## Calculated effective hole mass and refractive index of crystals that contain carbon

Listed below are the effective hole mass and refractive index of 17 crystals that contain carbon. All values are calculated, with PBEsol as the method and VASP 6.6.1 as the program.

| crystal | structure | hole mass (mₑ) | long-wavelength refractive index |
|---|---|---|---|
| GeSiC2 | P-4m2 | 0.411 | 2.753 |
| CuTeCN | P6_3mc | 0.343 | 2.328 |
| Mg2CdC3N6 | C2/m | 1.022 | 1.956 |
| BaZnC2O6 | R-3m | 1.721 | 1.772 |
| YAlCO | P6_3mc | 0.635 | 2.751 |
| SiCO4 | Cmmm | 1.540 | 2.286 |
| CaCd2C3N6 | C2/m | 1.349 | 2.045 |
| AuCSN | R3m | 0.528 | 2.324 |
| GeC | P6_3mc | 0.401 | 2.831 |
| Si7SnC8 | P3m1 | 0.616 | 2.747 |
| TiC2O6 | C222 | 1.994 | 1.979 |
| TiSi3C4 | P-43m | 1.044 | 3.259 |
| KPCO | R3m | 1.522 | 1.630 |
| CaMgC4 | Cmmm | 1.301 | 1.997 |
| BaCO3 | Pnma | 1.404 | 1.701 |
| CdCN2 | I-42d | 1.724 | 1.865 |
| Sc2C3N6 | C2/m | 1.118 | 2.429 |

The refractive index ranges from 1.630 for KPCO to 3.259 for TiSi3C4. In general, the larger the effective hole mass, the lower the refractive index, with some exceptions. One departure from the trend concerns TiSi3C4 and CuTeCN. With an effective hole mass of 1.044 mₑ, TiSi3C4 lies above CuTeCN at 0.343 mₑ, but its refractive index, 3.259, is higher than that of CuTeCN, 2.328.